The following data cover 21 point defects in crystals that contain selenium. Their outward shift of the neighbours and maximum shift of a host atom were calculated with Stillinger-Weber, using LAMMPS 22 Jul 2025.

\begin{tabular}{lrrrr}
\hline
crystal & crystal structure & defect & mean outward shift of neighbours (Å) & max. shift of a host atom (Å) \\
\hline
Zn2HgTe2Se & P3m1 & Te-on-Hg antisite, cell of 24 atoms & 0.225 & 0.232 \\
Zn4Te2SeS & P-42m & Te-on-S antisite, cell of 32 atoms & 0.210 & 0.210 \\
Zn4TeSe3 & P-43m & Te-on-Se antisite, cell of 32 atoms & 0.133 & 0.134 \\
Zn2TeSe & R3m & Te-on-Se antisite, +0.5\% biaxial strain in the (0001) plane, cell of 28 atoms & 0.129 & 0.132 \\
Zn3Cd3SeS5 & P3m1 & Zn vacancy (next to 3 S and 1 Se), cell of 35 atoms & 0.100 & 0.130 \\
Zn5TeSeS3 & Imm2 & Se-on-S antisite (site 2 of 3), cell of 30 atoms & 0.081 & 0.082 \\
Zn2SeS & P-4m2 & Se-on-S antisite, +3\% biaxial strain in the (001) plane, cell of 32 atoms & 0.073 & 0.073 \\
CdHg2Te2Se & P3m1 & Cd vacancy, cell of 23 atoms & 0.061 & 0.091 \\
Cd6SeS5 & P3m1 & Se-on-S antisite (site 5 of 5), cell of 36 atoms & 0.058 & 0.064 \\
Cd5TeSeS3 & R3m & Se-on-S antisite (site 2 of 3), cell of 30 atoms & 0.057 & 0.061 \\
Cd7Se2S5 & R3m & Se-on-S antisite (site 1 of 5), cell of 42 atoms & 0.057 & 0.061 \\
Cd5Se2S3 & R3m & Cd vacancy (site 5 of 5), cell of 29 atoms & 0.025 & 0.039 \\
Cd5SeS4 & R3m & S vacancy (site 1 of 4), cell of 29 atoms & 0.016 & 0.020 \\
Cd2HgSe3 & P3m1 & Cd vacancy (site 2 of 2), cell of 23 atoms & 0.003 & 0.004 \\
CdSe & wurtzite & Cd vacancy, cell of 35 atoms & 0.001 & 0.004 \\
WSeS & – & S-on-Se antisite, sheet, cell of 36 atoms & -0.016 & 0.033 \\
ZnCdSe2 & R3m & Se vacancy (next to 3 Cd and 1 Zn), +2\% biaxial strain in the (0001) plane, cell of 27 atoms & -0.036 & 0.055 \\
Cd5Te2SeS2 & R3m & Se-on-Te antisite (site 1 of 2), cell of 30 atoms & -0.119 & 0.134 \\
Cd4Te3Se & R3m & Te vacancy, −3\% biaxial strain in the (111) plane, cell of 31 atoms & -0.146 & 0.212 \\
Cd4Se3S & P-43m & Cd vacancy, cell of 31 atoms & -0.333 & 0.484 \\
Zn3Hg2Se3S2 & R3m & Hg vacancy (next to 3 S and 1 Se), cell of 29 atoms & -0.366 & 0.490 \\
\hline
\end{tabular}

The largest outward shift of the neighbours in the table belongs to the Te-on-Hg antisite in Zn2HgTe2Se, at 0.225 Å, and the smallest to the Hg vacancy in Zn3Hg2Se3S2, at -0.366 Å. No clear pattern links the outward shift of the neighbours to the maximum shift of a host atom in these data.